The table holds calculated density and volume per atom. It covers 15 crystals that contain iron. The method is PBE, and the program is VASP 6.6.1. Unlike the other columns, the mean atomic mass needs no calculation. It is fixed by the formula.

\begin{tabular}{lrrrr}
\hline
crystal & structure & mean atomic mass (u) & density (g/cm³) & volume per atom (Å³) \\
\hline
FePt2 & P-6m2 & 149 & 14.0 & 17.66 \\
Fe3Pt2 & R-3m & 112 & 13.4 & 13.81 \\
Fe2Pt & P-3m1 & 102 & 12.7 & 13.37 \\
FeCo2 & P-6m2 & 58 & 8.6 & 11.13 \\
Fe3Co2 & P-3m1 & 57 & 8.6 & 11.03 \\
Fe3CoGe4 & R3 & 65 & 8.5 & 12.62 \\
Fe3Co & P6/mmm & 57 & 8.0 & 11.76 \\
FePb2O4 & P-42m & 76 & 7.1 & 17.84 \\
InFe2B & P4/mmm & 59 & 6.8 & 14.59 \\
TiFe & CsCl type & 52 & 6.7 & 12.86 \\
Al4FeCo3 & P4/mmm & 43 & 6.1 & 11.63 \\
Al3FeCo2 & P4/mmm & 42 & 6.0 & 11.67 \\
FeB2 & P6/mmm & 26 & 5.9 & 7.24 \\
FeB3 & I4/mmm & 22 & 5.4 & 6.77 \\
CsSc3Fe & Pm-3m & 65 & 4.0 & 26.88 \\
\hline
\end{tabular}

Crystals with a higher density mostly have a higher mean atomic mass as well. Compare TiFe with CsSc3Fe. The density of TiFe, 6.7 g/cm³, is higher than the 4.0 g/cm³ of CsSc3Fe. The mean atomic mass of TiFe, 52 u, is lower than the 65 u of CsSc3Fe. This goes against the tendency. CsSc3Fe is less dense than TiFe despite heavier atoms. The reason is volume. Each atom of CsSc3Fe occupies 26.88 Å³, and each atom of TiFe occupies 12.86 Å³.